We calculated minimum direct gap, surface energy and mean nearest-neighbour distance for 14 films that contain boron. The runs used PBE in the unnamed plane-wave code. Results are in the table.

| crystal | crystal structure | film | minimum direct gap (eV) | surface energy (J/m²) | mean nearest-neighbour distance (Å) |
|---|---|---|---|---|---|
| AlGaInBSb4(010) | Cm | 4.3 Å | 1.2 | 0.3 | 2.45 |
| BAsO4(100) | I-4 | 4.6 Å | 2.8 | 1.3 | 1.49 |
| B2Te5(100) | I4/m | 16.0 Å | 0.8 | 0.2 | 2.36 |
| AlBPN(11-20) | P3m1 | 11.1 Å | 1.5 | 1.2 | 1.73 |
| AlBN2(11-20) | P3m1 | 7.1 Å | 2.1 | 0.7 | 1.63 |
| AlGaBAs3(11-20) | P3m1 | 9.6 Å | 0.9 | 0.4 | 2.26 |
| AlB2P3(110) | Cmc2_1 | 5.2 Å | 1.2 | 1.1 | 1.99 |
| LaB5C(110) | P4mm | 5.9 Å | 0.5 | 2.0 | 1.81 |
| InBPN(11-20) | P3m1 | 5.1 Å | 0.6 | 0.7 | 1.75 |
| BP(11-20) | R-3m | 8.1 Å | 0.5 | 1.9 | 1.82 |
| AlBAs2(11-20) | R3m | 16.7 Å | 0.7 | 0.4 | 2.17 |
| Al2BN3(100) | Cmc2_1 | 4.5 Å | 1.7 | 2.6 | 1.69 |
| BN(11-20) | wurtzite | 3.8 Å | 2.7 | 2.5 | 1.46 |
| AlBSb2(11-20) | R3m | 8.1 Å | 0.7 | 0.4 | 2.38 |

Al2BN3(100) has the highest surface energy in the table, at 2.6 J/m². B2Te5(100) has the lowest, at 0.2 J/m². Sorting by mean nearest-neighbour distance roughly reverses the order by surface energy. A larger mean nearest-neighbour distance mostly means a lower surface energy. The trend fails for BP(11-20) and AlBN2(11-20). Of the two, BP(11-20) has the larger mean nearest-neighbour distance, at 1.82 Å against 1.63 Å. Yet its surface energy of 1.9 J/m² is higher than the 0.7 J/m² of AlBN2(11-20).